# Computed distance to the site's neighbours, change in volume per atom and maximum gap near the Fermi level for point defects in crystals that contain cadmium

For 10 point defects in crystals that contain cadmium, the distance to the site's neighbours, change in volume per atom and maximum gap near the Fermi level were obtained from PBEsol calculations in SIESTA 5.4.2 and are collected in the following table.

| crystal | crystal structure | defect | mean distance to neighbours (Å) | change in volume (%) | max. gap near the Fermi level (eV) |
|---|---|---|---|---|---|
| CdSnF6 | R-3 | Ga-doped, cell of 32 atoms | 1.96 | -2.397 | 2.9 |
| Zn5CdTe6 | Cm | 20% Li | 2.66 | -0.157 | 1.4 |
| CdS | zinc blende | I-doped, cell of 32 atoms | 2.98 | 3.627 | 1.1 |
| CdPbS2 | Pmn2_1 | 12.5% Bi | 2.88 | -0.639 | 0.8 |
| ZnCdTe2 | R3m | 25% Mn | 2.71 | 0.392 | 0.7 |
| Cd3HgS4 | Amm2 | Ga-doped, cell of 32 atoms | 2.36 | -0.320 | 0.7 |
| RbScCdN2 | P-4m2 | 25% Ti | 2.04 | 0.422 | 0.5 |
| Zn2Cd2TeSe3 | P3m1 | 12.5% Al | 2.53 | 0.062 | 0.5 |
| ZnCd2Te3 | P3m1 | Ga-doped, cell of 24 atoms | 2.77 | 0.217 | 0.5 |
| Cd2TeSe | P-4m2 | As-doped, cell of 32 atoms | 2.58 | -0.344 | 0.4 |

Within this set, the maximum gap near the Fermi level and the change in volume per atom appear to be unrelated. Of all entries, Ga-doped CdSnF6 shows the largest maximum gap near the Fermi level (2.9 eV) and As-doped Cd2TeSe the smallest (0.4 eV).